We report the surface energy and mean nearest-neighbour distance of 12 films with (001) faces. The values were obtained from MEAM calculations in LAMMPS 22 Jul 2025.

```
crystal      crystal structure    film  surface energy (J/m²)  mean nearest-neighbour distance (Å)
NbC(001)             rock salt  11.1 Å                   2.47                                2.226
FeCo(001)                 Imma   4.0 Å                   2.38                                2.418
Co(001)                    fcc   5.3 Å                   2.15                                2.443
Ni3Pt(001)                C2/c   3.7 Å                   1.92                                2.457
Fe3Ni2(001)               Immm  13.1 Å                   2.19                                2.462
NiCu(001)                 C2/m   7.7 Å                   1.74                                2.471
Co2Pd(001)                Immm   4.0 Å                   2.01                                2.482
CoPt(001)                 C2/m   4.4 Å                   2.39                                2.496
Ni3Pd2(001)               Immm   6.8 Å                   1.82                                2.525
Cu2Pt(001)                Immm  11.9 Å                   1.30                                2.548
Ir(001)                    fcc   3.8 Å                   2.91                                2.715
W(001)                     bcc   7.9 Å                   3.87                                2.716
```

The mean nearest-neighbour distance does not follow the surface energy in any clear way here. The surface energy is highest for W(001) and lowest for Cu2Pt(001).